## Calculated maximum atomic spin moments for crystals of space group Pmmn that contain oxygen

The table lists 9 crystals of space group Pmmn that contain oxygen together with their maximum atomic spin moments, as calculated with r2SCAN in VASP 6.6.1. Before these calculations, we relaxed all structures with PBE+U. The mean atomic mass in the table follows from the formula alone, so no calculation was needed for it.

| crystal | max. spin moment of an atom (μB) | mean atomic mass (u) |
|---|---|---|
| Na3V4O8 | 1.7 | 27 |
| KV2O5 | 0.6 | 28 |
| NaCrCoO4 | 2.3 | 28 |
| SrVMn2O7 | 2.6 | 33 |
| RbNa2CoO3 | 2.8 | 34 |
| BaMn4O9 | 3.0 | 36 |
| BaVCr2O7 | 2.0 | 37 |
| NaCr4TlO8 | 2.9 | 40 |
| Rb4NaFeO4 | 3.9 | 48 |

The maximum atomic spin moment is largest for Rb4NaFeO4 and smallest for KV2O5, with values of 3.9 μB and 0.6 μB. On the whole, the maximum atomic spin moment follows the mean atomic mass upward, although some crystals may not fit the trend. A case that breaks the pattern is BaVCr2O7 next to SrVMn2O7. Its mean atomic mass is higher, 37 u compared with 33 u, and still its maximum atomic spin moment is smaller, 2.0 μB compared with 2.6 μB. If we take only the 4 crystals that contain vanadium, their mean maximum atomic spin moment is 1.7 μB, while the rest of the table averages 3.0 μB. Not every crystal in this list is known to be makeable, and calculations like these cannot tell us. Some exist only on paper.